Crystals that contain silicon, calculated maximum atomic spin moments

VASP calculations with PBE provided the maximum atomic spin moments of the 14 crystals that contain silicon in the table. These calculations used structures relaxed in advance with PBEsol. The mean atomic mass is determined by the formula and requires no calculation.

```
crystal      structure  max. spin moment of an atom (μB)  mean atomic mass (u)
Sc2MnSiN4        P-6m2                              3.68                 28.62
Mn2GaCo4Si        R-3m                              2.78                 55.43
Mn2AuSi         P4/mmm                              2.41                 83.73
LaMnSi2           Cmcm                              1.87                 62.50
LaMnSi          P4/nmm                              1.83                 73.98
La4MnFe3Si4      I-42m                              1.63                 74.20
CrFe4SiB2       I4/mcm                              1.38                 40.64
Fe2Si           I4/mmm                              1.19                 46.59
NbFeCoSi         F-43m                              1.10                 58.94
CrFe3Si4            R3                              0.90                 41.48
V3Ni4Si             Pm                              0.78                 51.96
YTi2Si2          P-3m1                              0.69                 48.16
FeMoSi2           P2_1                              0.48                 51.99
PdRuSi           P-62m                              0.28                 78.52
```

Of the crystals listed, Sc2MnSiN4 has the largest maximum atomic spin moment (3.68 μB) and PdRuSi the smallest (0.28 μB). The values show no systematic dependence of the mean atomic mass on the maximum atomic spin moment. The 6 crystals in the table that contain manganese differ in mean maximum atomic spin moment from the others: 2.37 μB compared with 0.85 μB.